# Mean nearest-neighbour distance, Fermi velocity and density for crystals of space group I-4m2

For 18 crystals of space group I-4m2 we ran r2SCAN calculations in the unnamed code. The table shows the resulting mean nearest-neighbour distance, Fermi velocity and density.

| crystal | mean nearest-neighbour distance (Å) | mean Fermi velocity (×10⁵ m/s) | density (g/cm³) |
|---|---|---|---|
| NbAl2Co | 2.70 | 2.9 | 5.969 |
| NbAl2Ni | 2.68 | 3.1 | 5.861 |
| NbAl2Pt | 2.70 | 3.5 | 9.078 |
| TiNbAl2 | 2.74 | 3.5 | 4.911 |
| TiAl2Ag | 2.76 | 4.1 | 5.370 |
| TiAl2Ir | 2.74 | 4.8 | 8.311 |
| TlAuTe2 | 2.89 | 5.7 | 8.902 |
| NiPtSi | 2.38 | 5.8 | 11.270 |
| PdGe | 2.57 | 6.8 | 8.746 |
| PdSiGe | 2.62 | 7.6 | 6.724 |
| PtGe | 2.57 | 7.7 | 13.056 |
| TlAgTe2 | 2.99 | 8.5 | 7.859 |
| SnBi | 3.18 | 10.8 | 8.800 |
| GaGe | 2.65 | 11.9 | 6.408 |
| AlSb | 2.82 | 12.0 | 5.311 |
| SnPb | 3.14 | 12.8 | 9.009 |
| SiSn | 2.77 | 12.9 | 5.658 |
| SiGe | 2.57 | 13.6 | 4.946 |

Sorting by mean nearest-neighbour distance does not bring any clear order into Fermi velocity for this set.